We calculated the formation energy, maximum atomic spin moment and mean nearest-neighbour distance of 9 crystals that contain copper at the PBEsol level with VASP. The values are listed in the table below. Unlike the other columns, the mean atomic mass is obtained from the formula alone and not from the calculations.

| crystal | formation energy (eV/atom) | mean atomic mass (u) | max. spin moment of an atom (μB) | mean nearest-neighbour distance (Å) |
|---|---|---|---|---|
| Mn2NiCuBi2 (P-4m2) | 0.205 | 108.3 | 3.90 | 2.611 |
| Co3Cu3Bi2 (Amm2) | 0.319 | 98.2 | 1.44 | 2.509 |
| Mn2CuAgSb2 (P-4m2) | 0.194 | 87.5 | 3.52 | 2.698 |
| CoNi2Cu4Pt (P4/mmm) | 0.053 | 78.2 | 1.63 | 2.501 |
| NbCoCu (Imma) | -0.009 | 71.8 | 0.19 | 2.496 |
| Ni2Cu (P-3m1) | 0.026 | 60.3 | 0.65 | 2.456 |
| AlCoCu (half-Heusler) | 0.232 | 49.8 | 0.00 | 2.366 |
| ZnCuGe2O6 (R3) | -1.445 | 37.0 | 0.62 | 1.905 |
| CuSO4 (Pnma) | -1.153 | 26.6 | 0.64 | 1.556 |

Co3Cu3Bi2 shows the highest formation energy of all entries, 0.319 eV/atom. At the other end of the range lies ZnCuGe2O6, with -1.445 eV/atom. As a rule, though not in every case, the mean atomic mass is higher for crystals whose formation energy is higher. The trend does not hold for AlCoCu and CoNi2Cu4Pt. The formation energy is higher for AlCoCu (0.232 eV/atom) than for CoNi2Cu4Pt (0.053 eV/atom), but the mean atomic mass of AlCoCu, 49.8 u, is lower than the 78.2 u of CoNi2Cu4Pt. Of the crystals listed, 4 contain cobalt. Their formation energy averages 0.149 eV/atom, whereas the remaining crystals average -0.435 eV/atom.